# Films with (10-10) faces that contain germanium: calculated surface energy, density of states near the Fermi level and mean nearest-neighbour distance

Table 1 gives calculated values of surface energy, density of states near the Fermi level and mean nearest-neighbour distance for 7 films with (10-10) faces that contain germanium. The calculations used PBEsol and were run in GPAW.

```
crystal,crystal structure,film,surface energy (J/m²),DOS within 0.2 eV of the Fermi level (states/eV per atom),mean nearest-neighbour distance (Å)
WMoGe2(10-10),P-3m1,10.9 Å,1.95,0.7,2.51
FeGe(10-10),P6/mmm,15.6 Å,1.67,0.8,2.42
ScAuGe(10-10),P6_3mc,3.7 Å,1.59,1.2,2.63
ScAgGe(10-10),P-62m,13.8 Å,1.49,0.4,2.66
CaGe2(10-10),P6_3mc,13.8 Å,0.98,0.2,2.65
Si2GeC(10-10),P6_3mc,8.8 Å,0.62,0.4,2.02
LiTlGe(10-10),P6_3mc,15.6 Å,0.51,0.2,2.74
```

Where the density of states near the Fermi level is higher, the surface energy is usually higher as well. ScAuGe(10-10) runs against this tendency when compared with WMoGe2(10-10). Its density of states near the Fermi level is higher, with 1.2 states/eV per atom as opposed to 0.7 states/eV per atom. Its surface energy, however, is lower, with 1.59 J/m² as opposed to 1.95 J/m².